## Crystals that contain nitrogen, effective electron mass and band gap from calculation

We report calculated effective electron mass and band gap for 13 crystals that contain nitrogen. Calculations used PBEsol in GPAW. Mean atomic mass is determined by the formula and was not computed. Measured band gaps are usually larger than those obtained with PBEsol. The synthesisability of these crystals is outside the scope of such calculations. Some have not been prepared and are known only theoretically.

```
crystal,structure,electron mass (mₑ),mean atomic mass (u),band gap (eV)
Hf3N4,Fd-3m,0.24,84,0.8
YScInN3,Imm2,0.38,48,1.1
LaVN2F2,Imma,1.74,43,1.4
NbNO,P2_1/c,0.95,41,1.6
Ti2SeN2,Cmc2_1,0.89,41,0.8
MgMoN2,P6_3/mmc,0.60,37,0.7
Al3In2BN6,P1,0.29,34,2.3
Zr3Si3N8,C2,0.65,34,1.5
Al7InN8,P3m1,0.47,26,1.4
Al4N3F3,C2,0.35,21,3.0
Si3N4,P31c,0.69,20,4.5
ZnH8Br2N4,C2/m,0.57,19,4.2
RbInH8N4,P4/n,0.41,19,2.4
```

No correlation between mean atomic mass and effective electron mass can be identified from these values. Among the listed crystals, effective electron mass is largest for LaVN2F2 (1.74 mₑ) and smallest for Hf3N4 (0.24 mₑ).